This table holds calculated band gaps for 11 crystals that contain potassium. The method was optB86b-vdW, run in VASP. All structures had first been relaxed with r2SCAN. The mean atomic mass is not a calculated result. It follows from the formula. Whether all of these crystals can be made is not shown by such calculations. Some have never been more than hypothetical.

| crystal | mean atomic mass (u) | band gap (eV) |
|---|---|---|
| Rb2KScF6 (I4/m) | 37 | 6.755 |
| KClO3 (P2_1/m) | 25 | 5.540 |
| KClO3 (R3m) | 25 | 5.157 |
| K4HfCS6 (Imm2) | 45 | 1.958 |
| Cs2KAlI6 (Fm-3m) | 109 | 1.790 |
| RbKNb2O6 (P4/mmm) | 41 | 1.476 |
| CsRbK2Nb4O12 (I4/mmm) | 43 | 1.442 |
| CsKNb2O6 (P4/mmm) | 45 | 1.393 |
| K2Au3 (Immm) | 134 | 0.000 |
| KCu4Se3 (P4/mmm) | 66 | 0.000 |
| KIn9Co2 (P6/mmm) | 99 | 0.000 |

In most pairs of crystals, the one with the larger band gap has the lower mean atomic mass. Check Cs2KAlI6 and CsKNb2O6 for yourself. Cs2KAlI6 has the larger band gap (1.790 eV, against 1.393 eV for CsKNb2O6), yet its mean atomic mass (109 u) is higher than that of CsKNb2O6 (45 u).